# Computed electron affinity and maximum atomic spin moment for a set of films with (001) faces that contain oxygen

Using VASP with r2SCAN, I calculated the electron affinity and maximum atomic spin moment of 8 films with (001) faces that contain oxygen, and these are the values.

```json
[
  {"crystal": "YCrO3(001)", "crystal structure": "Pnma", "film": "7.8 Å", "electron affinity (eV)": 3.32, "max. spin moment of an atom (μB)": 2.819},
  {"crystal": "MgNiO2(001)", "crystal structure": "–", "film": "8 Å, Ni at the surface", "electron affinity (eV)": 3.64, "max. spin moment of an atom (μB)": 1.685},
  {"crystal": "Ta2CoO6(001)", "crystal structure": "P4_2/mnm", "film": "18.0 Å", "electron affinity (eV)": 4.94, "max. spin moment of an atom (μB)": 2.685},
  {"crystal": "VO2(001)", "crystal structure": "P4_2/mnm", "film": "4.2 Å", "electron affinity (eV)": 5.04, "max. spin moment of an atom (μB)": 0.915},
  {"crystal": "TaFeO4(001)", "crystal structure": "P2_1/c", "film": "7.6 Å", "electron affinity (eV)": 5.44, "max. spin moment of an atom (μB)": 4.143},
  {"crystal": "Zn2CuAs2O8(001)", "crystal structure": "P-1", "film": "12.6 Å", "electron affinity (eV)": 6.16, "max. spin moment of an atom (μB)": 0.667},
  {"crystal": "Nb2Cu3O8(001)", "crystal structure": "P-1", "film": "17.3 Å", "electron affinity (eV)": 6.84, "max. spin moment of an atom (μB)": 0.658},
  {"crystal": "NbNiO4(001)", "crystal structure": "P2/c", "film": "9.9 Å", "electron affinity (eV)": 7.08, "max. spin moment of an atom (μB)": 0.895}
]
```

TaFeO4(001) has the largest maximum atomic spin moment in the table (4.143 μB), and Nb2Cu3O8(001) has the smallest maximum atomic spin moment (0.658 μB). The maximum atomic spin moment and the electron affinity tend to run against each other: a larger maximum atomic spin moment mostly comes with a smaller electron affinity. An exception to this tendency: TaFeO4(001) has a maximum atomic spin moment of 4.143 μB, above the 1.685 μB of MgNiO2(001), but its electron affinity (5.44 eV) is larger than that of MgNiO2(001) (3.64 eV).